The following table reports the mean nearest-neighbour distance and surface energy of 9 films with (0001) faces that contain tin. All values were computed at the MACE-MPA-0 level with MACE 0.3.16.

| crystal | crystal structure | film | mean nearest-neighbour distance (Å) | surface energy (J/m²) |
|---|---|---|---|---|
| Mn3Sn(0001) | P6_3/mmc | 6.5 Å | 2.670 | 1.217 |
| CaSnO3(0001) | R-3 | 5.1 Å | 2.118 | 0.845 |
| Li5Sn2(0001) | R-3m | 19.8 Å | 2.784 | 0.645 |
| Sn3N4(0001) | P6_3/m | 6.9 Å | 2.073 | 1.261 |
| MoSn2(0001) | P6_222 | 7.4 Å | 2.881 | 0.826 |
| Cu3Sn(0001) | P6_3/mmc | 8.5 Å | 2.646 | 0.844 |
| MoSiSn(0001) | P3_212 | 11.7 Å | 2.622 | 0.801 |
| MgSnO3(0001) | R-3 | 14.3 Å | 2.027 | 1.006 |
| SnO2(0001) | P3_221 | 10.6 Å | 1.960 | 0.353 |

Among the crystals considered, MoSn2(0001) has the largest mean nearest-neighbour distance (2.881 Å) and SnO2(0001) the smallest (1.960 Å). The surface energy and the mean nearest-neighbour distance appear to be unrelated in this table. Comparable values of the surface energy (0.845 J/m² for CaSnO3(0001), 0.844 J/m² for Cu3Sn(0001)) are accompanied by distinctly different values of the mean nearest-neighbour distance (2.118 Å and 2.646 Å).